## Calculated elastic constant C13, transverse speed of sound and band gap for crystals of space group I-4m2 that contain germanium

With PBE in VASP, the elastic constant C13, transverse speed of sound and band gap were calculated for 6 crystals of space group I-4m2 that contain germanium. The results are listed in the table.

| crystal | C13 (GPa) | transverse speed of sound (km/s) | band gap (eV) |
|---|---|---|---|
| ZrGeO4 | 126.1 | 3.32 | 2.822 |
| HfGeO4 | 129.1 | 2.92 | 2.763 |
| HfTiSiGeO8 | 149.8 | 4.00 | 2.696 |
| Si4GeC5 | 122.4 | 6.88 | 1.398 |
| GeSnO4 | 113.1 | 3.27 | 0.997 |
| Ti3NiPt2Ge3 | 121.0 | 2.71 | 0.670 |

When the crystals are compared, a larger band gap is usually matched by a higher elastic constant C13. ZrGeO4 is an exception. Its band gap is larger than that of HfTiSiGeO8 (2.822 eV against 2.696 eV). Yet its elastic constant C13, 126.1 GPa, is lower than that of HfTiSiGeO8, 149.8 GPa.